**Table of band gaps for crystals of two elements**

The table below lists the band gaps of 10 crystals of two elements, as calculated with PBE in VASP. These calculations start from structures relaxed with a different method, r2SCAN. Mean atomic masses were derived from the formulas and are not outputs of the calculations.

```
crystal	band gap (eV)	mean atomic mass (u)
SiC (P6_3mc)	2.23	20.0
Si7Ge (R3m)	0.54	33.7
Ge3N4 (P6_3/m)	2.20	39.1
Si5Sn (Imm2)	0.32	43.2
Al4Cu15 (P4/mmm)	0.00	55.8
Si3Ge5 (Pm)	0.35	55.9
V3Sn (Pm-3n)	0.00	67.9
Nb3Sn (Pm-3n)	0.00	99.4
Nb3Pt (Pm-3n)	0.00	118.4
Ta3Sn (Pm-3n)	0.00	165.4
```

A mean band gap of 0.08 eV is obtained for the 4 crystals that contain tin, compared with 0.89 eV for the others. The mean atomic masses roughly run against the band gaps, with the lower mean atomic masses found mostly among the crystals of larger band gap. This does not hold for Ge3N4 compared with Si7Ge. With a larger band gap, 2.20 eV versus 0.54 eV, Ge3N4 nonetheless has a higher mean atomic mass, 39.1 u versus 33.7 u.